### Notes on degree of spin polarisation near the Fermi level, net spin moment per atom and Fermi velocity in crystals of three elements

Calculated degree of spin polarisation near the Fermi level, net spin moment per atom and Fermi velocity for 8 crystals of three elements (vdW-DF, SIESTA). Before these runs the structures were relaxed with a different method, PBE. Mean atomic mass comes straight from the formula, not from the calculations.

\begin{tabular}{lrrrrr}
\hline
crystal & structure & degree of spin polarisation (\%) & net moment per atom (μB) & mean atomic mass (u) & mean Fermi velocity (×10⁵ m/s) \\
\hline
Mn2CoPd & P-6m2 & 18.2 & 2.3 & 69 & 3.85 \\
FeCoPt & I4mm & 58.7 & 1.6 & 103 & 3.37 \\
Ni2PdPt & P4mm & 59.1 & 0.5 & 105 & 2.65 \\
FeNi2Pt & P4mm & 64.8 & 1.1 & 92 & 2.92 \\
CoNi2Pt & P4mm & 70.2 & 0.8 & 93 & 2.75 \\
CoNi2Pd & P-6m2 & 72.2 & 0.8 & 71 & 2.66 \\
Fe2CoPd & P-6m2 & 75.5 & 1.8 & 69 & 2.28 \\
AlFe2W & Heusler & 90.0 & 0.2 & 81 & 1.82 \\
\hline
\end{tabular}

The highest Fermi velocity in the table is that of Mn2CoPd (3.85 ×10⁵ m/s), the lowest that of AlFe2W (1.82 ×10⁵ m/s). On the whole, crystals with a higher degree of spin polarisation near the Fermi level have a lower Fermi velocity, though not without exception. CoNi2Pt goes against this: its degree of spin polarisation near the Fermi level is higher than that of Ni2PdPt (70.2 % against 59.1 %), yet its Fermi velocity of 2.75 ×10⁵ m/s is higher than the 2.65 ×10⁵ m/s of Ni2PdPt.